Table of effective hole mass, effective electron mass and formation energy for crystals that contain germanium

Below are calculated values of the effective hole mass, effective electron mass and formation energy for 8 crystals that contain germanium. The method is PBE+D3, and the program is SIESTA 5.4.2.

| crystal | structure | hole mass (mₑ) | electron mass (mₑ) | formation energy (eV/atom) |
|---|---|---|---|---|
| Mg2SiGeN4 | Pc | 1.671 | 0.3 | −1.07 |
| Ge2As2O | Cmc2_1 | 0.331 | 0.3 | −0.35 |
| BeGeAsP | I2_12_12_1 | 0.201 | 0.3 | −0.21 |
| CaMgGe | half-Heusler | 1.013 | 0.4 | −0.55 |
| SiGeAs2O | P2_1 | 0.439 | 0.3 | −0.52 |
| Si3GeAs4O2 | P1 | 0.492 | 0.3 | −0.60 |
| SiGe3As4O2 | P1 | 0.377 | 0.3 | −0.44 |
| ZnBeGe2As2P2 | C2 | 0.176 | 0.2 | −0.17 |

The effective hole mass ranges from 0.176 mₑ for ZnBeGe2As2P2 to 1.671 mₑ for Mg2SiGeN4. Most crystals with a larger effective hole mass have a lower formation energy. The rule is not strict. CaMgGe does not fit the pattern when set beside Si3GeAs4O2. Its effective hole mass is larger (1.013 mₑ against 0.492 mₑ). Its formation energy is higher (−0.55 eV/atom against −0.60 eV/atom).